For 13 crystals of two elements we list here the Young's modulus, Poisson's ratio and volume per atom, which were obtained from calculations with WC, carried out in SIESTA 5.4.2.

```json
[
  {"crystal": "CsBr", "structure": "P6_3/mmc", "Young's modulus (GPa)": 7, "Poisson's ratio": 0.3991, "volume per atom (Å³)": 56.65},
  {"crystal": "AuPd", "structure": "CsCl type", "Young's modulus (GPa)": 117, "Poisson's ratio": 0.3938, "volume per atom (Å³)": 15.93},
  {"crystal": "CdS", "structure": "wurtzite", "Young's modulus (GPa)": 46, "Poisson's ratio": 0.3885, "volume per atom (Å³)": 24.48},
  {"crystal": "CuPd", "structure": "CsCl type", "Young's modulus (GPa)": 127, "Poisson's ratio": 0.3761, "volume per atom (Å³)": 12.97},
  {"crystal": "SnO", "structure": "rock salt", "Young's modulus (GPa)": 85, "Poisson's ratio": 0.3733, "volume per atom (Å³)": 16.18},
  {"crystal": "LuMg2", "structure": "P6_3/mmc", "Young's modulus (GPa)": 34, "Poisson's ratio": 0.3548, "volume per atom (Å³)": 24.55},
  {"crystal": "NiO", "structure": "R-3m", "Young's modulus (GPa)": 202, "Poisson's ratio": 0.3451, "volume per atom (Å³)": 8.83},
  {"crystal": "NbN", "structure": "rock salt", "Young's modulus (GPa)": 349, "Poisson's ratio": 0.3219, "volume per atom (Å³)": 10.64},
  {"crystal": "CdSe", "structure": "rock salt", "Young's modulus (GPa)": 85, "Poisson's ratio": 0.3209, "volume per atom (Å³)": 22.23},
  {"crystal": "InP", "structure": "wurtzite", "Young's modulus (GPa)": 81, "Poisson's ratio": 0.2921, "volume per atom (Å³)": 25.89},
  {"crystal": "SiSn", "structure": "zinc blende", "Young's modulus (GPa)": 92, "Poisson's ratio": 0.2396, "volume per atom (Å³)": 27.35},
  {"crystal": "AlF3", "structure": "ReO3 type", "Young's modulus (GPa)": 201, "Poisson's ratio": 0.2335, "volume per atom (Å³)": 11.91},
  {"crystal": "HfC", "structure": "rock salt", "Young's modulus (GPa)": 461, "Poisson's ratio": 0.1989, "volume per atom (Å³)": 12.27}
]
```

Of the crystals listed, CsBr has the largest volume per atom, 56.65 Å³, and NiO the smallest, at 8.83 Å³. A tendency can be seen between the two properties, in that a larger volume per atom usually comes with a lower Young's modulus. The tendency does not hold everywhere. Compared with CdS, SiSn has the larger volume per atom (27.35 Å³ against 24.48 Å³) but a Young's modulus that is higher, 92 GPa against 46 GPa.